Mean nearest-neighbour distance and maximum zone-centre phonon frequency without LO shift of crystals that contain lithium

Each row of the table is one of 11 crystals that contain lithium, and the columns give the mean nearest-neighbour distance and maximum zone-centre phonon frequency without LO shift. These numbers were not measured but calculated, with PBEsol in SIESTA.

| crystal | mean nearest-neighbour distance (Å) | max. phonon at Γ, no LO shift (cm⁻¹) |
|---|---|---|
| Li3La (Cu3Au type) | 3.34 | 274 |
| Li3Pb (Fm-3m) | 2.88 | 360 |
| Li2CuSn (F-43m) | 2.70 | 426 |
| LiAgSe (half-Heusler) | 2.67 | 227 |
| KLi4Ag3S4 (P-43m) | 2.58 | 378 |
| LiPt (CsCl type) | 2.52 | 475 |
| Li2S (antifluorite) | 2.47 | 407 |
| LiF (rock salt) | 2.01 | 296 |
| LiVO2 (R-3m) | 2.01 | 616 |
| LiBS2 (R3m) | 1.98 | 944 |
| Li2TaNbO6 (R3) | 1.95 | 895 |

Of all the crystals in the table, Li3La has the largest mean nearest-neighbour distance, at 3.34 Å, and Li2TaNbO6 has the smallest mean nearest-neighbour distance, at 1.95 Å. There is a tendency in the table: where the maximum zone-centre phonon frequency without LO shift is higher, the mean nearest-neighbour distance is usually smaller. It is a tendency, not a strict law, so some crystals may not follow it. Li2CuSn does not follow this pattern. Its maximum zone-centre phonon frequency without LO shift of 426 cm⁻¹ is higher than the 296 cm⁻¹ of LiF, yet its mean nearest-neighbour distance, 2.70 Å, is larger than that of LiF (2.01 Å).